Calculated elastic constant C11, formation energy, density and elastic constant C12 of crystals that contain lead

We start with a table of 7 crystals that contain lead. Its columns show the elastic constant C11, formation energy, density and elastic constant C12, each calculated with CP2K at the revPBE+D3(BJ) level.

<table>
<tr><th>crystal</th><th>C11 (GPa)</th><th>formation energy (eV/atom)</th><th>density (g/cm³)</th><th>C12 (GPa)</th></tr>
<tr><td>TlPbBr3 (cubic perovskite)</td><td>57.9</td><td>−1.08</td><td>5.4</td><td>5.5</td></tr>
<tr><td>GePbAs2 (R3m)</td><td>44.6</td><td>0.20</td><td>6.1</td><td>2.7</td></tr>
<tr><td>SiPbAs2 (R3m)</td><td>54.5</td><td>0.21</td><td>5.9</td><td>3.8</td></tr>
<tr><td>KPbBr3 (cubic perovskite)</td><td>53.1</td><td>−1.42</td><td>3.9</td><td>5.1</td></tr>
<tr><td>Si3Ge2PbC2 (P3m1)</td><td>135.3</td><td>0.57</td><td>5.5</td><td>61.6</td></tr>
<tr><td>CsPbBr3 (cubic perovskite)</td><td>49.0</td><td>−1.54</td><td>4.5</td><td>5.7</td></tr>
<tr><td>RbPbBr3 (cubic perovskite)</td><td>51.3</td><td>−1.48</td><td>4.2</td><td>5.2</td></tr>
</table>

Of the crystals in the table, GePbAs2 has the highest density, at 6.1 g/cm³, and KPbBr3 has the lowest, at 3.9 g/cm³. In most cases, a crystal whose density is higher also has a higher formation energy. Compare GePbAs2 with Si3Ge2PbC2. Although GePbAs2 has the higher density of the two (6.1 g/cm³ and 5.5 g/cm³), its formation energy of 0.20 eV/atom is lower than the 0.57 eV/atom of Si3Ge2PbC2. Among the crystals in the table, 4 contain bromine. Their mean density is 4.5 g/cm³, whereas the mean for the others is 5.8 g/cm³. For KPbBr3 3.9 g/cm³, RbPbBr3 4.2 g/cm³, CsPbBr3 4.5 g/cm³, where a single element moves down its group, the density rises steadily from one crystal to the next.